### Table of maximum atomic spin moment and density of states near the Fermi level: films with (001) faces that contain cobalt

Calculated with LDA in SIESTA 5.4.2, the maximum atomic spin moment and density of states near the Fermi level of 12 films with (001) faces that contain cobalt are collected in the table below. Structures come from a prior relaxation with PBEsol.

\begin{tabular}{lrrrr}
\hline
crystal & crystal structure & film & max. spin moment of an atom (μB) & DOS within 0.2 eV of the Fermi level (states/eV per atom) \\
\hline
CoRuSi2(001) & P2\_1 & 13.7 Å & 0.3 & 0.594 \\
FeCo(001) & Imma & 15.9 Å & 2.8 & 0.835 \\
CoRuSiGe(001) & P2\_1 & 4.7 Å & 0.7 & 1.002 \\
Co5Ni(001) & P2/m & 12.0 Å & 1.6 & 1.165 \\
MgCo2O3(001) & – & 12 Å, Mg at the surface & 2.5 & 1.224 \\
Co2Ni3(001) & Immm & 18.4 Å & 1.8 & 1.277 \\
CoPt(001) & – & 9 Å, Pt at the surface & 1.9 & 1.331 \\
MnCo2O3(001) & – & 12 Å, Mn at the surface & 4.1 & 1.382 \\
CoRh2Ru(001) & – & 8 Å, Ru at the surface & 1.1 & 1.564 \\
CoRu3(001) & C2/m & 9.1 Å & 0.6 & 1.590 \\
CoRh(001) & P2/m & 12.6 Å & 1.7 & 1.661 \\
CoO(001) & – & 12 Å, Co at the surface & 2.4 & 1.750 \\
\hline
\end{tabular}

Sorting by the density of states near the Fermi level leaves the maximum atomic spin moment without a clear pattern. The maximum atomic spin moment ranges from 0.3 μB for CoRuSi2(001) to 4.1 μB for MnCo2O3(001).